**Calculated Debye temperature, density, shear modulus and Poisson's ratio of crystals that contain tellurium**

The table below lists Debye temperature, density, shear modulus and Poisson's ratio for 7 crystals that contain tellurium. All values were calculated with PBEsol in VASP.

| crystal | structure | elastic Debye temperature (K) | density (g/cm³) | shear modulus (GPa) | Poisson's ratio |
|---|---|---|---|---|---|
| LiScTeS | Pmm2 | 327.96 | 4.044 | 31 | 0.260 |
| BaTeS2 | P-42_1m | 269.30 | 5.357 | 31 | 0.198 |
| CaSnTe2 | P4/mmm | 219.23 | 5.465 | 24 | 0.270 |
| GaTe | rock salt | 212.67 | 6.700 | 23 | 0.320 |
| TaNbTe8 | P422 | 182.50 | 7.496 | 21 | 0.270 |
| SrPbTe2 | P4/mmm | 182.46 | 6.532 | 21 | 0.273 |
| Ag2Te | P2_1/c | 174.05 | 8.711 | 18 | 0.381 |

The Poisson's ratio is highest for Ag2Te (0.381) and lowest for BaTeS2 (0.198). Crystals with a higher shear modulus tend to have a lower Poisson's ratio. GaTe and TaNbTe8 go against this trend: GaTe has the higher shear modulus of the two (23 GPa against 21 GPa), yet its Poisson's ratio is higher (0.320 against 0.270).